# Band gap, mean nearest-neighbour distance and density of crystals of space group I4mm: calculated values

This table contains 20 crystals of space group I4mm. Their band gap, mean nearest-neighbour distance and density were computed in VASP 6.6.1 with r2SCAN+rVV10. It should be kept in mind that the mean atomic mass is given by the formula alone.

<table>
<tr><th>crystal</th><th>band gap (eV)</th><th>mean nearest-neighbour distance (Å)</th><th>mean atomic mass (u)</th><th>density (g/cm³)</th></tr>
<tr><td>ZrTiAl6</td><td>0.00</td><td>2.7737</td><td>38</td><td>3.832</td></tr>
<tr><td>TiWO5</td><td>1.09</td><td>1.8472</td><td>45</td><td>4.263</td></tr>
<tr><td>ZrWO5</td><td>1.82</td><td>1.8711</td><td>51</td><td>4.314</td></tr>
<tr><td>TaSbO5</td><td>2.52</td><td>1.8927</td><td>55</td><td>4.951</td></tr>
<tr><td>CaLaAlO4</td><td>3.41</td><td>2.0513</td><td>39</td><td>5.341</td></tr>
<tr><td>Ba2SrCaTi4O12</td><td>2.25</td><td>2.0865</td><td>39</td><td>5.349</td></tr>
<tr><td>HfWO5</td><td>1.95</td><td>1.8654</td><td>63</td><td>5.494</td></tr>
<tr><td>YScGaN3</td><td>1.03</td><td>2.1387</td><td>41</td><td>5.580</td></tr>
<tr><td>SrLaAlO4</td><td>3.48</td><td>2.0832</td><td>45</td><td>5.988</td></tr>
<tr><td>GeSnO2</td><td>0.56</td><td>2.0964</td><td>56</td><td>6.008</td></tr>
<tr><td>YScInN3</td><td>1.04</td><td>2.2706</td><td>48</td><td>6.220</td></tr>
<tr><td>BaLaAlO4</td><td>3.09</td><td>2.1256</td><td>52</td><td>6.481</td></tr>
<tr><td>LaAl3Au</td><td>0.00</td><td>2.6697</td><td>83</td><td>6.704</td></tr>
<tr><td>LaFeGe3</td><td>0.00</td><td>2.4593</td><td>83</td><td>7.355</td></tr>
<tr><td>BaSrIrO4</td><td>0.00</td><td>2.1645</td><td>69</td><td>7.846</td></tr>
<tr><td>LaAlPbO4</td><td>2.76</td><td>2.0913</td><td>62</td><td>8.136</td></tr>
<tr><td>SrPb3O4</td><td>2.16</td><td>2.3304</td><td>97</td><td>8.387</td></tr>
<tr><td>TiTaNb5N7</td><td>0.00</td><td>2.1698</td><td>57</td><td>8.755</td></tr>
<tr><td>SnPb3O4</td><td>0.96</td><td>2.2338</td><td>101</td><td>8.776</td></tr>
<tr><td>LaIrGe3</td><td>0.00</td><td>2.5896</td><td>110</td><td>9.172</td></tr>
</table>

Where the band gap is larger, the mean nearest-neighbour distance is mostly smaller. One exception is given by BaLaAlO4, whose band gap (3.09 eV) is larger than that of TiWO5 (1.09 eV) while its mean nearest-neighbour distance (2.1256 Å) is larger than that of TiWO5 (1.8472 Å). Among the crystals, 13 contain oxygen. Their mean band gap is 2.00 eV, against 0.30 eV for the remainder. The band gap does not change in one direction along the series CaLaAlO4 3.41 eV, SrLaAlO4 3.48 eV, BaLaAlO4 3.09 eV, in which a single element is replaced by the next one down its group.